I ran LAK calculations in VASP 6.6.1 for 11 crystals of three elements, and the table collects their band gap, effective hole mass and effective electron mass. All structures come from an earlier relaxation with PBEsol. The mean atomic mass column comes from the chemical formula alone.

```
crystal   structure  mean atomic mass (u)  band gap (eV)  hole mass (mₑ)  electron mass (mₑ)
In5As3P2       Imm2                  86.1          0.970           0.152               0.067
MnZn4Se5        R3m                  71.1          1.437           0.527               0.152
Ge3SnO8        Immm                  38.7          2.235           1.366               0.246
GaInN2         R-3m                  53.1          1.546           0.620               0.267
Al7GaN8        P3m1                  23.2          4.504           0.810               0.355
Al3BN4           Pm                  18.5          5.301           0.843               0.393
Si2CO6           C2                  18.2          7.072           2.774               0.500
RbLaO2         R-3m                  64.1          3.806           1.265               0.656
LiCrS2         C2/m                  30.8          1.795           0.738               0.770
TiSiO4         Cmmm                  23.3          1.702           1.767               0.942
Zr2Se3S          C2                  75.2          1.814           2.458               0.966
```

Effective hole mass ranges from 0.152 mₑ for In5As3P2 up to 2.774 mₑ for Si2CO6. Crystals with a larger effective hole mass mostly have a larger effective electron mass as well, though not in every case.

Ge3SnO8 does not fit the trend. Compared with LiCrS2, its effective hole mass is larger (1.366 mₑ against 0.738 mₑ), while its effective electron mass is smaller (0.246 mₑ against 0.770 mₑ). For the crystals that contain oxygen, 4 in all, the effective hole mass averages 1.793 mₑ. For the remaining ones it averages 0.878 mₑ.